For 6 crystals of space group P2/m that contain gold I ran LDA calculations in VASP. The table shows the resulting lattice parameter b and lattice parameter c.

<table>
<tr><th>crystal</th><th>b (Å)</th><th>c (Å)</th></tr>
<tr><td>Fe3Au5</td><td>2.83</td><td>9.09</td></tr>
<tr><td>Fe3NiAu4</td><td>2.80</td><td>8.93</td></tr>
<tr><td>Ni2Cu3Au3</td><td>2.72</td><td>8.85</td></tr>
<tr><td>Fe3Ni2Au3</td><td>2.73</td><td>8.70</td></tr>
<tr><td>Zn2Co4AgAu</td><td>2.64</td><td>8.62</td></tr>
<tr><td>Fe3Ni3Au2</td><td>2.68</td><td>8.48</td></tr>
</table>

I get the largest lattice parameter b for Fe3Au5, 2.83 Å, and the smallest lattice parameter b for Zn2Co4AgAu, 2.64 Å. I see a tendency for a larger lattice parameter c to come with a larger lattice parameter b, with a few entries that don't follow it. It doesn't hold for every pair. For Ni2Cu3Au3 I get a lattice parameter c of 8.85 Å and a lattice parameter b of 2.72 Å, for Fe3Ni2Au3 a lattice parameter c of 8.70 Å and a lattice parameter b of 2.73 Å, so Ni2Cu3Au3 has the larger lattice parameter c but its lattice parameter b is smaller.